**A table of mean nearest-neighbour distance and density for crystals of three elements**

The table below lists the mean nearest-neighbour distance and density of 11 crystals of three elements, all calculated with rigid-ion Morse in LAMMPS.

| crystal | structure | mean nearest-neighbour distance (Å) | density (g/cm³) |
|---|---|---|---|
| MgZn3O4 | Cc | 1.9629 | 5.031 |
| ZrSi3O8 | Fmm2 | 1.6385 | 1.982 |
| ZrTi3O8 | C2/m | 1.9601 | 4.556 |
| Sr3Zr2O7 | I4/mmm | 2.2138 | 5.065 |
| Mg3Zn5O8 | Imm2 | 1.9517 | 4.447 |
| Zr2TiO6 | P-3m1 | 2.1494 | 5.633 |
| TiGeO4 | Pmmm | 1.9125 | 5.146 |
| ZrTiO4 | Cmmm | 1.9766 | 4.840 |
| Mg5ZnO6 | P-3m1 | 2.1122 | 4.144 |
| ZnSiO3 | Ibam | 1.6714 | 3.342 |
| BaSr3O4 | Pm-3m | 2.6231 | 5.338 |

- The mean nearest-neighbour distance is largest for BaSr3O4, at 2.6231 Å, and smallest for ZrSi3O8, at 1.6385 Å.
- As a rule, though not without exceptions, a larger mean nearest-neighbour distance goes together with a higher density in this table.
- Mg5ZnO6 and TiGeO4 go against this tendency. Mg5ZnO6 has the larger mean nearest-neighbour distance (2.1122 Å against 1.9125 Å), yet its density is lower: 4.144 g/cm³ against 5.146 g/cm³.
- Compare Zr2TiO6 and Mg5ZnO6. Their mean nearest-neighbour distance is almost equal (2.1494 Å and 2.1122 Å), while the density is 5.633 g/cm³ for the first and 4.144 g/cm³ for the second.